We used VASP with PBEsol to calculate the volume per atom and density of states near the Fermi level of 13 crystals that contain strontium, and the table summarizes what came out. Unlike the other columns, the mean atomic mass comes straight from the chemical formula and was not calculated. Calculations of this kind do not show whether all of these crystals can be made, and some of them exist only on paper.

| crystal | volume per atom (Å³) | DOS within 0.2 eV of the Fermi level (states/eV per atom) | mean atomic mass (u) |
|---|---|---|---|
| SrLiO2 (P4/mmm) | 13.0 | 0.84 | 31.64 |
| SrCu2As2 (P-3m1) | 20.1 | 0.66 | 72.91 |
| SrZr3O6 (P4/mmm) | 13.7 | 0.54 | 45.73 |
| BaSrIrO4 (I4mm) | 14.5 | 0.54 | 68.74 |
| SrPd2As2 (P4/nmm) | 19.5 | 0.49 | 90.06 |
| Sr2CoWO6 (I4/m) | 12.1 | 0.46 | 51.40 |
| SrTiFe2O6 (R32) | 10.4 | 0.44 | 34.32 |
| Sr2Zn4InTl (R-3m) | 22.2 | 0.35 | 94.50 |
| Ba2SrSi6 (P-3m1) | 24.0 | 0.31 | 58.98 |
| SrHg4S5 (R-3m) | 21.6 | 0.31 | 105.03 |
| SrAg4CS (P-6m2) | 20.3 | 0.23 | 80.45 |
| Sr2TiNbO6 (Fm-3m) | 12.4 | 0.20 | 41.20 |
| SrAg4Sb2 (R-3m) | 22.5 | 0.17 | 108.95 |

On the whole, crystals with a higher mean atomic mass also tend to have a larger volume per atom, although the trend is not without exceptions. A counterexample is SrPd2As2, whose mean atomic mass (90.06 u) is higher than that of Ba2SrSi6 (58.98 u) but whose volume per atom (19.5 Å³) is smaller than the value for Ba2SrSi6 (24.0 Å³). A further case is Sr2CoWO6 compared with SrLiO2: the mean atomic mass of Sr2CoWO6 is higher (51.40 u against 31.64 u), and still its volume per atom of 12.1 Å³ is smaller than the 13.0 Å³ found for SrLiO2. Across the table, the volume per atom ranges from 10.4 Å³ for SrTiFe2O6 to 24.0 Å³ for Ba2SrSi6. Taken as a group, the 6 crystals that contain oxygen average 12.7 Å³ in volume per atom, against 21.5 Å³ for all other entries.